# Shear modulus, transverse speed of sound, elastic constant C33 and mean nearest-neighbour distance of crystals that contain scandium

Listed below are 13 crystals that contain scandium together with their shear modulus, transverse speed of sound, elastic constant C33 and mean nearest-neighbour distance. All values were obtained from PET-OMAD-S calculations performed in UPET.

```
crystal              shear modulus (GPa)  transverse speed of sound (km/s)  C33 (GPa)  mean nearest-neighbour distance (Å)
ScAlBi2 (R-3m)                     21.57                             1.659         79                                2.942
NaLiSc2Te4 (P4/mmm)                28.26                             2.347        139                                2.892
RbScSe2 (R-3m)                     24.98                             2.358         82                                2.877
Sc2ZnGa (P4/mmm)                   45.20                             2.952        108                                2.860
Sc2GaCu (P4/mmm)                   41.70                             2.803        116                                2.831
Sc5GaP6 (P4/mmm)                   46.76                             3.558        190                                2.606
Y2ScGaN4 (R-3m)                    71.71                             3.482        345                                2.276
Sc2AlInN4 (R-3m)                  116.02                             4.578        409                                2.187
ScAl2InN4 (P4mm)                   58.14                             3.266        351                                2.013
ScAl2In2N5 (I-4m2)                 64.75                             3.577        204                                2.008
ScGa3In2N6 (P3m1)                  65.44                             3.318        276                                1.992
ScAlN2 (P-4m2)                     61.53                             4.265        226                                1.965
ScAl2Ga3N6 (P-4m2)                 78.71                             4.087        248                                1.938
```

Within the table, the shear modulus is highest for Sc2AlInN4, at 116.02 GPa, and lowest for ScAlBi2, at 21.57 GPa. A higher shear modulus goes, for most of the crystals, with a higher elastic constant C33. The tendency does not hold for ScAl2Ga3N6 and ScAl2InN4. Although the shear modulus of ScAl2Ga3N6 is higher (78.71 GPa compared with 58.14 GPa), its elastic constant C33, 248 GPa, is lower than that of ScAl2InN4, 351 GPa. Another exception is found for Sc2ZnGa and NaLiSc2Te4. Of the two, Sc2ZnGa has the higher shear modulus, at 45.20 GPa against 28.26 GPa, while its elastic constant C33 (108 GPa) is lower than that of NaLiSc2Te4 (139 GPa). For the 7 crystals that contain nitrogen, the shear modulus averages 73.76 GPa. The other crystals average 34.75 GPa.